### Point defects in crystals that contain zinc compared by change in volume per atom and maximum gap near the Fermi level

Using the unnamed code and the r2SCAN method, we computed the change in volume per atom and maximum gap near the Fermi level for 11 point defects in crystals that contain zinc, and the table gathers them in one place.

```
crystal      crystal structure                      defect  change in volume (%)  max. gap near the Fermi level (eV)
ZnS                        R3m                        5% C                  -2.1                               2.467
Zn3Cd2Se4S                 R3m  Ga-doped, cell of 40 atoms                  -0.2                               1.047
ZnCu2SiTe4               I-42m  Ag-doped, cell of 32 atoms                   0.5                               0.540
ZnAlInSe4                  I-4  Cl-doped, cell of 35 atoms                   1.0                               1.225
Mg2ZnSe2S               Cmc2_1  Te-doped, cell of 48 atoms                   1.0                               3.052
ZnCu2SiS4               Pmn2_1  As-doped, cell of 32 atoms                   1.1                               1.326
MgZn5S6                     Cm  Ga-doped, cell of 36 atoms                   1.2                               2.434
TiZnO3                     R-3  Cd-doped, cell of 40 atoms                   1.9                               3.495
Mg2Zn4Te3S3                 Cm  In-doped, cell of 36 atoms                   2.4                               1.251
ZnMoO4                    P2/c  Se-doped, cell of 48 atoms                   4.1                               1.324
Zn3Al2Se6                   R3                    16.7% In                   4.4                               1.504
```

Knowing the change in volume per atom of a crystal here tells us little about its maximum gap near the Fermi level. No crystal here exceeds Cd-doped TiZnO3 in maximum gap near the Fermi level, which reaches 3.495 eV, and none falls below Ag-doped ZnCu2SiTe4, at 0.540 eV.